Results for crystals of the CsCl type: Young's modulus and formation energy

This section reports Young's modulus and formation energy of 10 crystals of the CsCl type, computed with SevenNet-l3i5 in SevenNet.

| crystal | Young's modulus (GPa) | formation energy (eV/atom) |
|---|---|---|
| MgPd | 35.25 | -0.7285 |
| RuSi | 197.05 | -0.6391 |
| ScRu | 113.77 | -0.5343 |
| FeSi | 139.06 | -0.4912 |
| ScCd | 48.17 | -0.3035 |
| ScAg | 52.77 | -0.2860 |
| TiMo | 131.34 | -0.2797 |
| NbMo | 117.28 | -0.1435 |
| NbW | 154.30 | -0.0969 |
| FeCo | 91.58 | -0.0406 |

The Young's modulus and the formation energy show no consistent trend with respect to each other here.